Calculated elastic constant C33, Debye temperature, bulk modulus and formation energy of crystals that contain tin

The elastic constant C33, Debye temperature, bulk modulus and formation energy shown here for 20 crystals that contain tin were not measured but calculated, with PBE as implemented in VASP 6.6.1.

| crystal | C33 (GPa) | elastic Debye temperature (K) | bulk modulus (GPa) | formation energy (eV/atom) |
|---|---|---|---|---|
| Sn2TeS (P4/mmm) | 117.02 | 234.84 | 45.02 | -0.257 |
| MgSnSe2 (P4/mmm) | 118.00 | 277.13 | 52.64 | -0.751 |
| Si6GeSn (R3m) | 157.11 | 461.59 | 75.22 | 0.078 |
| CaSnO3 (R-3) | 165.21 | 461.69 | 120.68 | -2.266 |
| CaSc2SnO6 (R-3) | 208.01 | 554.37 | 123.65 | -2.817 |
| ZnCdGeSnO6 (R3) | 26.66 | 335.33 | 35.86 | -1.463 |
| MgGeSn2O6 (R3) | 140.00 | 412.57 | 121.73 | -1.661 |
| K2Sn2SbAs (P3m1) | 32.41 | 184.84 | 22.48 | -0.361 |
| SrCaSn2O6 (P4/mmm) | 283.09 | 533.16 | 144.89 | -2.122 |
| Si5SnC6 (P31m) | 481.97 | 921.22 | 195.93 | -0.064 |
| HfAl2SnO6 (P4/mmm) | 316.59 | 613.88 | 194.63 | -2.451 |
| NaLaSn2O6 (P4/mmm) | 267.70 | 489.02 | 144.84 | -2.074 |
| Zr2GeSnO8 (I-42m) | 266.99 | 475.03 | 186.96 | -2.483 |
| Zr2HfSnO8 (P-42m) | 320.69 | 367.26 | 211.24 | -2.971 |
| SnPb4Se5 (I4/mmm) | 118.07 | 205.04 | 47.58 | -0.541 |
| Ge3Sn (P-4m2) | 84.88 | 280.86 | 51.03 | 0.040 |
| SnO2 (R32) | 76.13 | 149.22 | 23.17 | -1.278 |
| Si3Sn (P3m1) | 162.03 | 404.85 | 67.97 | 0.155 |
| LaPd2Sn (P4/mmm) | 98.30 | 169.11 | 85.11 | -0.660 |
| CdSnF4 (R-3m) | 115.60 | 259.58 | 80.52 | -2.191 |

Crystals with a higher elastic constant C33 generally also had a higher bulk modulus. This did not hold for SnPb4Se5 and LaPd2Sn. The elastic constant C33 of SnPb4Se5, 118.07 GPa, exceeded that of LaPd2Sn, 98.30 GPa, but the bulk modulus of SnPb4Se5 was lower, at 47.58 GPa against 85.11 GPa. The elastic constant C33 ranged from 26.66 GPa for ZnCdGeSnO6 to 481.97 GPa for Si5SnC6.